Copper-doped crystals: density of states near the Fermi level and change in volume per atom

We calculated the density of states near the Fermi level and change in volume per atom of 9 copper-doped crystals with HSE06, using the unnamed plane-wave code, and collect the values below.

\begin{tabular}{lrrrr}
\hline
crystal & crystal structure & defect & DOS within 0.4 eV of the Fermi level (states/eV per atom) & change in volume (\%) \\
\hline
TiCo2 & cubic Laves & Cu-doped, cell of 24 atoms & 0.884 & 1.068 \\
Ag & P6\_3/mmc & Cu-doped, cell of 36 atoms & 0.239 & -0.809 \\
MoP & WC type & Cu-doped, cell of 36 atoms & 0.282 & 0.271 \\
Cr3Si & Pm-3n & Cu-doped, cell of 32 atoms & 0.495 & 0.639 \\
PdTe2 & CdI2 type & Cu-doped, cell of 27 atoms & 0.385 & -0.318 \\
AlCo2Si2 & P-3m1 & Cu-doped, cell of 30 atoms & 0.191 & 1.183 \\
MnNi3 & Cu3Au type & Cu-doped, cell of 32 atoms & 0.306 & 0.726 \\
ZrNi2Si2 & I4/mmm & Cu-doped, cell of 25 atoms & 0.359 & 0.571 \\
AuSn & NiAs type & Cu-doped, cell of 32 atoms & 0.288 & -1.017 \\
\hline
\end{tabular}

No crystal in the table exceeds the change in volume per atom of Cu-doped AlCo2Si2, and none falls below that of Cu-doped AuSn. The density of states near the Fermi level and the change in volume per atom show no clear relation in this table. Crystals that contain silicon (3 in the table) reach a mean change in volume per atom of 0.798 %, compared with -0.013 % for the rest.